# Crystals of space group Pca2_1 that contain nitrogen: calculated volume per atom and lattice parameter b

The table below lists the volume per atom and lattice parameter b of 9 crystals of space group Pca2_1 that contain nitrogen, calculated with PBEsol in VASP.

| crystal | volume per atom (Å³) | b (Å) |
|---|---|---|
| NaGeNO | 13.038 | 7.401 |
| GaAlN2 | 10.907 | 6.289 |
| LiGeNO | 10.897 | 6.466 |
| InAlN2 | 12.662 | 6.736 |
| AlBN2 | 7.829 | 5.924 |
| ScAlN2 | 11.697 | 7.039 |
| LiSnNO | 12.945 | 6.727 |
| BeSiN2 | 8.503 | 5.832 |
| LiSiNO | 9.824 | 6.368 |

The volume per atom and the lattice parameter b broadly move together: crystals with a larger volume per atom mostly show a larger lattice parameter b. Compare LiSnNO with ScAlN2: the former has the larger volume per atom, at 12.945 Å³ against 11.697 Å³, but its lattice parameter b of 6.727 Å is smaller than the 7.039 Å of ScAlN2. Of the crystals listed, NaGeNO has the largest lattice parameter b (7.401 Å) and BeSiN2 the smallest (5.832 Å).